I ran vdW-DF-cx calculations in VASP for 6 films with (001) faces that contain silicon and collected their density of states near the Fermi level and work function in the table below. Before these calculations I had relaxed all crystal structures with PBEsol.

```
crystal        crystal structure                    film  DOS within 0.2 eV of the Fermi level (states/eV per atom)  work function (eV)
MoSi2(001)                I4/mmm                   3.9 Å                                                      1.266               4.514
TiSi2(001)                  Fddd                   8.5 Å                                                      0.735               3.847
TiNi2Si3(001)                  –  8 Å, Ti at the surface                                                      0.698               4.420
CoNi2Si3(001)                  –  8 Å, Co at the surface                                                      0.424               4.678
NiSi(001)                   Pnma                  11.0 Å                                                      0.377               4.553
Ni2PtSi3(001)                  –  8 Å, Pt at the surface                                                      0.375               4.853
```

The work function ranges from 3.847 eV for TiSi2(001) to 4.853 eV for Ni2PtSi3(001). As a rule in this table, a higher density of states near the Fermi level goes together with a smaller work function. One pair that does not fit is MoSi2(001) (density of states near the Fermi level 1.266 states/eV per atom, work function 4.514 eV) and TiSi2(001) (density of states near the Fermi level 0.735 states/eV per atom, work function 3.847 eV). The density of states near the Fermi level of MoSi2(001) is higher, and still its work function is larger.